Below are 6 crystals that contain zinc. For each, band gap and mean nearest-neighbour distance were computed with PBEsol in Quantum ESPRESSO.

| crystal | structure | band gap (eV) | mean nearest-neighbour distance (Å) |
|---|---|---|---|
| CaZn2O3 | P3m1 | 1.209 | 2.00 |
| Mg2Zn2Te2SeS | Pm | 1.085 | 2.49 |
| CaZnO2 | P4/mmm | 0.822 | 2.26 |
| ZnCo2Ni | P4/mmm | 0.000 | 2.45 |
| CaHfZnIr | F-43m | 0.000 | 2.87 |
| MgZn2Au3 | P-3m1 | 0.000 | 2.67 |

Crystals with a larger band gap tend to have a smaller mean nearest-neighbour distance. Compare Mg2Zn2Te2SeS with CaZnO2. The band gap is 1.085 eV for Mg2Zn2Te2SeS and 0.822 eV for CaZnO2. The mean nearest-neighbour distance is 2.49 Å and 2.26 Å. So Mg2Zn2Te2SeS has the larger band gap and yet the larger mean nearest-neighbour distance. The mean nearest-neighbour distance ranges from 2.00 Å for CaZn2O3 to 2.87 Å for CaHfZnIr.